Degree of spin polarisation near the Fermi level, density of states near the Fermi level and maximum atomic spin moment of crystals that contain boron

The following values of degree of spin polarisation near the Fermi level, density of states near the Fermi level and maximum atomic spin moment were obtained by calculation for 10 crystals that contain boron. All calculations used PBE as implemented in FLEUR MaX-R8.1. Before these calculations, the structures were relaxed with PBEsol, which is not the method used here.

```
crystal,structure,degree of spin polarisation (%),DOS within 0.2 eV of the Fermi level (states/eV per atom),max. spin moment of an atom (μB)
MnCoNi2B2,Fmm2,5,0.829,1.8
FeCo2NiB2,Fmm2,48,1.002,1.9
MnWMoB2,Cmmm,8,0.473,1.8
Al2FeB6,C2/m,10,0.232,2.0
ErCoAgB2,I-4m2,78,3.344,2.6
VFeB8,P2/m,29,0.256,0.3
Fe2CoNiB2,Cm,42,0.909,2.0
Co2B,I4/mcm,49,1.028,1.0
FeCoB,Ima2,21,0.704,2.0
FeCo2NiB2,Cm,46,1.037,1.9
```

The density of states near the Fermi level ranges from 0.232 states/eV per atom for Al2FeB6 to 3.344 states/eV per atom for ErCoAgB2. The data show that a higher density of states near the Fermi level is usually found alongside a higher degree of spin polarisation near the Fermi level. An exception is found in VFeB8 and MnCoNi2B2: the degree of spin polarisation near the Fermi level of VFeB8 is higher (29 % against 5 %), but its density of states near the Fermi level of 0.256 states/eV per atom is lower than the 0.829 states/eV per atom of MnCoNi2B2.